This table covers 16 crystals of space group Fm-3m that contain oxygen. It gives their minimum optical phonon frequency, lattice parameter a and maximum zone-centre phonon frequency without LO shift, calculated with MACE-MPA-0. The program was MACE.

| crystal | min. optical phonon at Γ (cm⁻¹) | a (Å) | max. phonon at Γ, no LO shift (cm⁻¹) |
|---|---|---|---|
| TaZn2AlO6 | -316 | 7.6511 | 911.68 |
| Mg2ZrHfO6 | -310 | 8.1827 | 895.84 |
| Mg2ZrSnO6 | -295 | 8.1433 | 871.94 |
| Ca2ZrHfO6 | -232 | 8.2636 | 862.61 |
| KLaTi2O6 | -159 | 7.8487 | 825.67 |
| LuNbPb2O6 | -176 | 8.3577 | 809.59 |
| YNbPb2O6 | -190 | 8.4642 | 805.49 |
| ScHg2SbO6 | -255 | 8.1007 | 802.25 |
| K2HfRuO6 | 144 | 8.0644 | 790.69 |
| Ca2TiPbO6 | -236 | 8.1463 | 779.82 |
| TaAlPb2O6 | 20 | 7.9461 | 765.53 |
| K2TaBiO6 | 89 | 8.3096 | 753.00 |
| Sr2NbAgO6 | -189 | 8.2700 | 745.68 |
| LaYTi2O6 | -218 | 7.8564 | 741.97 |
| Sr2LaTiO6 | -192 | 8.5394 | 717.32 |
| Ba2CrReO6 | 116 | 8.1372 | 605.56 |

Sr2LaTiO6 has the largest lattice parameter a in the table, 8.5394 Å. TaZn2AlO6 has the smallest lattice parameter a, 7.6511 Å. No consistent relation between the maximum zone-centre phonon frequency without LO shift and the lattice parameter a appears in this set. The mean lattice parameter a is 8.3640 Å for the 3 crystals that contain niobium, and 8.0915 Å for the rest. In this table a negative frequency stands for an imaginary one. An imaginary frequency means the structure is not stable in this form.